### Results for crystals of space group I-42m: maximum atomic spin moment, density and mean nearest-neighbour distance

The table lists the maximum atomic spin moment, density and mean nearest-neighbour distance of 9 crystals of space group I-42m. All values were calculated with PBEsol in VASP.

| crystal | max. spin moment of an atom (μB) | density (g/cm³) | mean nearest-neighbour distance (Å) |
|---|---|---|---|
| Zr2HfVO8 | 0.92 | 6.92 | 1.96 |
| LaGa2FeO6 | 3.90 | 6.64 | 2.01 |
| LaYFe2O6 | 2.47 | 6.71 | 2.02 |
| Cu2HgSnO4 | 0.14 | 7.73 | 2.06 |
| FeCu2SnSe4 | 2.98 | 5.75 | 2.40 |
| Na4ZnCdFe2As4 | 2.75 | 4.78 | 2.68 |
| FeAg2GeTe4 | 2.74 | 7.49 | 2.71 |
| ZrTl2NiTe4 | 0.61 | 7.69 | 2.75 |
| TiMnIn2Te4 | 3.96 | 6.08 | 2.80 |

In most cases, a higher density goes with a smaller maximum atomic spin moment. LaGa2FeO6 and Na4ZnCdFe2As4 go against this tendency. The density of LaGa2FeO6 is higher, 6.64 g/cm³ against 4.78 g/cm³. Yet its maximum atomic spin moment is larger, 3.90 μB against 2.75 μB. The maximum atomic spin moment ranges from 0.14 μB for Cu2HgSnO4 to 3.96 μB for TiMnIn2Te4. The maximum atomic spin moment averages 2.97 μB over the 5 crystals that contain iron. Over the rest it averages 1.41 μB.